We worked through 14 crystals that contain carbon in SIESTA 5.4.2, computing the mean nearest-neighbour distance and formation energy of each with revPBE, and the results went into the table below. These calculations could not show whether every one of these crystals can actually be made. Some exist only on paper.

| crystal | structure | mean nearest-neighbour distance (Å) | formation energy (eV/atom) |
|---|---|---|---|
| MgTl2C2 | P-3m1 | 2.43 | 1.2802 |
| Si5Ge5SnC | Cm | 2.29 | 0.1493 |
| HfSi5Ge5C | Cm | 2.29 | 0.1011 |
| Nb4SiCN2 | I4/mmm | 2.27 | −0.4212 |
| SrYPt4C4 | F222 | 2.27 | 0.2186 |
| ScTaC2 | R-3m | 2.26 | −0.7695 |
| NbC | rock salt | 2.25 | −0.6174 |
| TiNbC2 | P4/mmm | 2.21 | −0.8041 |
| Nb6CN5 | P2/m | 2.20 | −0.9943 |
| SrYPd4C4 | F222 | 2.19 | 0.4232 |
| SrYCo4C4 | F222 | 2.09 | −0.0689 |
| Mn3AlC | Pm-3m | 2.08 | −0.2212 |
| TaCrC2 | P-6 | 2.03 | 0.0869 |
| BAsC2 | Pmm2 | 1.78 | 0.6326 |

For formation energy, the range ran from −0.9943 eV/atom for Nb6CN5 up to 1.2802 eV/atom for MgTl2C2. The formation energies and mean nearest-neighbour distances in the table did not line up in any clear way.